Crystals that contain iron and their Fermi velocity, degree of spin polarisation near the Fermi level, density of states near the Fermi level and maximum atomic spin moment

The table below lists the Fermi velocity, degree of spin polarisation near the Fermi level, density of states near the Fermi level and maximum atomic spin moment of 6 crystals that contain iron. All values were calculated with LDA in CP2K. These calculations were performed on structures relaxed in advance with rev-vdW-DF2.

```
crystal,mean Fermi velocity (×10⁵ m/s),degree of spin polarisation (%),DOS within 0.2 eV of the Fermi level (states/eV per atom),max. spin moment of an atom (μB)
Fe2PCl (P4mm),2.5,9.92,0.597,2.344
Fe2TeSe (P4mm),2.7,17.10,0.811,2.181
FeTe (P4/nmm),3.3,28.81,0.669,2.354
Fe2AsCl (P4mm),3.3,41.91,0.445,2.479
FeBr2 (CdI2 type),1.1,100.00,1.052,3.569
FeCl2 (R-3m),1.4,100.00,0.810,3.603
```

The Fermi velocity and the density of states near the Fermi level tended to move in opposite directions: where the Fermi velocity was higher, the density of states near the Fermi level was usually lower. A comparison of Fe2TeSe and Fe2PCl gave a contrary result: Fe2TeSe had a higher Fermi velocity (2.7 ×10⁵ m/s, against 2.5 ×10⁵ m/s for Fe2PCl), but its density of states near the Fermi level was higher (0.811 states/eV per atom, against 0.597 states/eV per atom).